# Work function and density of states near the Fermi level for a set of films with (11-20) faces

The values in the table come from LDA calculations in GPAW and give the work function and density of states near the Fermi level of 13 films with (11-20) faces. Before these calculations, the crystal structures are relaxed with PBEsol.

| crystal | crystal structure | film | work function (eV) | DOS within 0.2 eV of the Fermi level (states/eV per atom) |
|---|---|---|---|---|
| Zr5Hf3Ga2(11-20) | – | 8 Å, Ga at the surface | 3.8 | 1.37 |
| CuIr(11-20) | WC type | 5.3 Å | 5.4 | 1.04 |
| Zr5Ti2Be3B5(11-20) | – | 8 Å, Ti at the surface | 3.8 | 0.72 |
| PtTe(11-20) | R-3m | 6.0 Å | 4.8 | 0.69 |
| Ni2BiAs(11-20) | P-6m2 | 7.6 Å | 4.8 | 0.63 |
| Hf2AsP(11-20) | P6_3/mmc | 7.4 Å | 4.3 | 0.56 |
| TiNbC2(11-20) | R-3m | 6.2 Å | 4.2 | 0.55 |
| NbN(11-20) | WC type | 7.3 Å | 4.3 | 0.54 |
| Lu2ZrB6(11-20) | – | 10 Å, Zr at the surface | 4.1 | 0.44 |
| AlCu(11-20) | WC type | 4.1 Å | 4.6 | 0.43 |
| TaSi2(11-20) | P6_222 | 8.7 Å | 4.4 | 0.34 |
| Si13Sn2C5(11-20) | – | 8 Å, Sn at the surface | 4.3 | 0.28 |
| Si6SnC(11-20) | R3m | 11.2 Å | 4.3 | 0.25 |

Zr5Hf3Ga2(11-20) has the highest density of states near the Fermi level in the table, 1.37 states/eV per atom, and Si6SnC(11-20) has the lowest, 0.25 states/eV per atom. In this table, the density of states near the Fermi level does not follow the work function in any clear way. The 3 crystals that contain silicon have a mean density of states near the Fermi level of 0.29 states/eV per atom, the others a mean of 0.70 states/eV per atom.